The values in the table are not measured but calculated: electron affinity and band gap for 15 sheets that contain iodine, obtained with LDA in GPAW. Before these calculations, the structures were relaxed with a different method, PBE+D3(BJ).

| crystal | form | electron affinity (eV) | band gap (eV) |
|---|---|---|---|
| TeI | single layer | 4.668 | 0.633 |
| Sb2SeSI2 | 2 layers | 4.646 | 1.321 |
| BiSbSe2I2 | single layer | 4.498 | 1.442 |
| LiInI2Br2 | 2 layers | 5.183 | 1.451 |
| MnPbI2Cl2 | 2 layers | 4.529 | 1.491 |
| MgZnI4 | 2 layers | 4.529 | 1.854 |
| MgHgI4 | single layer | 4.158 | 1.919 |
| SnPb3I8 | 2 layers | 4.191 | 2.013 |
| BiSbI6 | 2 layers | 4.333 | 2.027 |
| PbI2 | 3 layers | 3.929 | 2.199 |
| CdI2 | parallel, I over a deeper I | 3.997 | 2.335 |
| CdPbI4 | single layer | 3.774 | 2.348 |
| YBiI6 | single layer | 3.721 | 2.975 |
| YIO | single layer | 3.075 | 3.383 |
| MgI2 | single layer | 2.878 | 3.791 |

Crystals with a larger electron affinity mostly have a smaller band gap. Check LiInI2Br2 and Sb2SeSI2 for yourself. LiInI2Br2 has the larger electron affinity (5.183 eV, against 4.646 eV for Sb2SeSI2), yet its band gap (1.451 eV) is larger than that of Sb2SeSI2 (1.321 eV). Of the crystals in the table, MgI2 has the largest band gap, 3.791 eV, and TeI the smallest, 0.633 eV.